### Calculated values for crystals of space group P4/mmm: density of states near the Fermi level and Fermi velocity

For 14 crystals of space group P4/mmm, the density of states near the Fermi level and Fermi velocity were computed with FLEUR MaX-R8.1 using PBE. The values are collected in the table below. The column for mean atomic mass stands apart from the others, being derived from the formula rather than calculated.

\begin{tabular}{lrrr}
\hline
crystal & DOS within 0.2 eV of the Fermi level (states/eV per atom) & mean Fermi velocity (×10⁵ m/s) & mean atomic mass (u) \\
\hline
V2FePd & 1.069 & 2.520 & 66 \\
Pt3Ir & 1.694 & 3.184 & 194 \\
TaCu2Ru & 0.656 & 3.438 & 102 \\
TaCoRu2 & 1.159 & 3.624 & 111 \\
Ni2AuSn & 0.631 & 3.646 & 108 \\
WMo3 & 0.521 & 4.705 & 118 \\
TaRu & 1.013 & 4.792 & 141 \\
TiCrN2 & 0.345 & 5.381 & 32 \\
RhIr & 1.181 & 5.851 & 148 \\
BePbS2 & 0.186 & 6.843 & 70 \\
GaCuTeSe & 0.448 & 7.072 & 85 \\
Nb2CN & 0.452 & 7.615 & 53 \\
GaAgTeSe & 0.440 & 7.903 & 96 \\
GaAuTeSe & 0.393 & 10.015 & 118 \\
\hline
\end{tabular}

- At the upper end of the Fermi velocity values stands GaAuTeSe with 10.015 ×10⁵ m/s. The lower end is held by V2FePd, with 2.520 ×10⁵ m/s.
- Where the Fermi velocity is higher, the density of states near the Fermi level is usually lower.
- A comparison of RhIr with TaCu2Ru runs the other way. With 5.851 ×10⁵ m/s against 3.438 ×10⁵ m/s, the Fermi velocity of RhIr is higher, while its density of states near the Fermi level, 1.181 states/eV per atom against 0.656 states/eV per atom, is higher.
- The 3 crystals that contain selenium have a mean Fermi velocity of 8.330 ×10⁵ m/s, compared with 4.691 ×10⁵ m/s for the rest.